Results for point defects in crystals that contain molybdenum: maximum shift of a host atom, maximum gap near the Fermi level and outward shift of the neighbours

Here you find 7 point defects in crystals that contain molybdenum. For each of them, the maximum shift of a host atom, maximum gap near the Fermi level and outward shift of the neighbours were calculated with PBEsol in the unnamed plane-wave code, and the table shows the results.

| crystal | crystal structure | defect | max. shift of a host atom (Å) | max. gap near the Fermi level (eV) | mean outward shift of neighbours (Å) |
|---|---|---|---|---|---|
| WMoS4 | – | S-on-W antisite, sheet, cell of 36 atoms | 0.1 | 0.6 | 0.05 |
| Ba3SrMo4O16 | P1 | O vacancy (site 16 of 16), cell of 23 atoms | 0.2 | 2.7 | 0.07 |
| MoO3 | Pnna | O vacancy (next to 2 Mo), cell of 31 atoms | 0.2 | 1.4 | 0.09 |
| CaMo2PbO8 | I-4 | O vacancy (site 2 of 2), cell of 23 atoms | 0.3 | 1.7 | −0.03 |
| Na2MoO4 | spinel | Mo vacancy, cell of 27 atoms | 0.5 | 1.9 | −0.49 |
| LiGaMo2O8 | P-1 | O vacancy (site 4 of 8), cell of 23 atoms | 0.7 | 1.8 | −0.15 |
| WMoO6 | P4cc | Mo vacancy, cell of 31 atoms | 1.8 | 0.2 | −0.41 |

As a tendency, a crystal with a larger maximum shift of a host atom has a smaller outward shift of the neighbours. The O vacancy in MoO3 and the S-on-W antisite in WMoS4 go against this tendency. The maximum shift of a host atom is 0.2 Å for the O vacancy in MoO3 and 0.1 Å for the S-on-W antisite in WMoS4, so it is larger for the O vacancy in MoO3, but the outward shift of the neighbours of the O vacancy in MoO3 is larger: 0.09 Å compared with 0.05 Å.